In the table below, 14 crystals of space group P-62m are listed together with their bulk modulus, Young's modulus, elastic constant C44 and elastic constant C13, which were calculated with PET-OMat-S using UPET 0.3.1.

```
crystal      bulk modulus (GPa)  Young's modulus (GPa)  C44 (GPa)  C13 (GPa)
Ta4Nb2C3N3                  305                  462.6      154.5     149.59
TaC                         260                  336.8      130.7     142.34
RuMoSi                      242                  270.9       96.4     180.82
AlRu3W3Si2                  236                  242.7       91.2     185.66
NbWSi                       222                  283.6      129.6     160.36
NbCoSi                      199                  237.7      132.3     167.63
GaPt2                       195                   97.8       55.3     160.34
CrFeCo2P2                   186                  270.6      113.2     119.11
ZrHfAl2Pd2                  131                  126.7       78.6     118.30
Zr12MnNiTe4                 105                  117.2       57.1      84.56
Sc3Al3Ga2Pt                  97                  167.9       87.9      65.40
Li6CoSn2                     32                   44.8       11.3      11.23
Cs3NbAl2Ge3                  27                   35.5        9.1       5.19
Cs5AgSe3                     11                    5.6        0.6       2.29
```

A higher elastic constant C44 tends to go with a higher Young's modulus in this table. This does not hold for NbCoSi and RuMoSi. The elastic constant C44 of NbCoSi is higher (132.3 GPa against 96.4 GPa), but its Young's modulus is lower (237.7 GPa against 270.9 GPa).